## Calculated lattice parameter a and transverse speed of sound of crystals with the spinel structure

For 10 crystals with the spinel structure, the lattice parameter a and transverse speed of sound were calculated with SevenNet-0 in SevenNet 0.13.0 and are given in the table.

| crystal | a (Å) | transverse speed of sound (km/s) |
|---|---|---|
| MgIn2O4 | 9.07 | 3.0 |
| Sc2CdO4 | 9.09 | 3.3 |
| LiMn2Se4 | 10.64 | 1.5 |
| ZnAl2O4 | 8.18 | 4.5 |
| In2FeO4 | 9.10 | 2.5 |
| Cr2NiS4 | 9.68 | 2.6 |
| La2CdS4 | 11.81 | 2.1 |
| ZnGa2O4 | 8.46 | 3.3 |
| ZnIn2O4 | 9.05 | 2.7 |
| Sc2ZnO4 | 8.83 | 3.8 |

Where the lattice parameter a is larger, the transverse speed of sound is mostly lower. Sc2CdO4 goes against this: its lattice parameter a is larger than that of ZnIn2O4 (9.09 Å against 9.05 Å), yet its transverse speed of sound is higher (3.3 km/s against 2.7 km/s).